For 15 crystals that contain nitrogen, we report the density and volume per atom as obtained from calculations with HSE06, run in VASP. Unlike the other columns, the mean atomic mass is not calculated in these runs. It is derived from the formula alone.

| crystal | density (g/cm³) | volume per atom (Å³) | mean atomic mass (u) |
|---|---|---|---|
| Al3As2N (P3m1) | 3.7 | 18.3 | 41 |
| YN (rock salt) | 5.9 | 14.5 | 51 |
| Ga3PN2 (P3m1) | 5.3 | 14.1 | 45 |
| Cu3N (ReO3 type) | 6.1 | 14.0 | 51 |
| ZrN (rock salt) | 7.4 | 11.9 | 53 |
| GaN (zinc blende) | 6.1 | 11.4 | 42 |
| HfN (CsCl type) | 14.8 | 10.8 | 96 |
| TaN (rock salt) | 15.4 | 10.5 | 97 |
| AlN (wurtzite) | 3.3 | 10.4 | 20 |
| BN (P6_3/mmc) | 2.2 | 9.6 | 12 |
| TiN (rock salt) | 5.5 | 9.3 | 31 |
| H4CN2O (P-42_1m) | 1.4 | 9.1 | 8 |
| AlN (rock salt) | 4.2 | 8.2 | 20 |
| BN (zinc blende) | 3.5 | 5.8 | 12 |
| BN (rock salt) | 3.9 | 5.2 | 12 |

The density ranges from 1.4 g/cm³ for H4CN2O up to 15.4 g/cm³ for TaN. Looking at the mean atomic mass and the density side by side, the two tend to increase together: a higher mean atomic mass mostly comes with a higher density.

Set against BN (rock salt), AlN (wurtzite) breaks the pattern: with 20 u its mean atomic mass is higher than the 12 u of BN (rock salt), but with 3.3 g/cm³ its density is lower than the 3.9 g/cm³ of BN (rock salt). The atoms of AlN (wurtzite) occupy more room than those of BN (rock salt), at 10.4 Å³ against 5.2 Å³ per atom. This is the entire reason why AlN (wurtzite) is the less dense crystal even though its atoms are heavier, because density is the mean atomic mass divided by the volume per atom.